**Computed density, elastic constant C44, Young's modulus and elastic constant C13 for crystals that contain carbon**

The density, elastic constant C44, Young's modulus and elastic constant C13 of 9 crystals that contain carbon are listed in the table below. All values were calculated with SevenNet-l3i5 in SevenNet.

| crystal | structure | density (g/cm³) | C44 (GPa) | Young's modulus (GPa) | C13 (GPa) |
|---|---|---|---|---|---|
| Hf2Ta2NbC5 | R-3m | 12.3 | 191.50 | 415.0 | 190.1 |
| HfMo2C3 | P-3m1 | 10.2 | 170.84 | 334.0 | 254.7 |
| TaGaC2 | P6_3mc | 8.6 | 60.58 | 164.2 | 199.6 |
| Nb8C5 | R-3m | 7.5 | 79.90 | 222.8 | 135.1 |
| Cr2CN | P4/mmm | 6.2 | 31.35 | 167.4 | 196.0 |
| V2C | CdI2 type | 5.7 | 66.53 | 201.8 | 157.1 |
| La6ZnSiC2 | P4/mmm | 5.7 | 18.75 | 66.5 | 39.5 |
| Si5SnC6 | P31m | 4.1 | 101.76 | 297.0 | 81.6 |
| Si6SnC | P-42m | 3.3 | 47.54 | 95.7 | 74.7 |

Values of the density range from 3.3 g/cm³ for Si6SnC to 12.3 g/cm³ for Hf2Ta2NbC5. A broad positive relation between elastic constant C13 and density is seen: the crystals with a higher elastic constant C13 mostly show a higher density. The tendency does not hold for TaGaC2 and Hf2Ta2NbC5. With an elastic constant C13 of 199.6 GPa, TaGaC2 exceeds Hf2Ta2NbC5 (190.1 GPa), but its density, 8.6 g/cm³, is lower than that of Hf2Ta2NbC5, 12.3 g/cm³.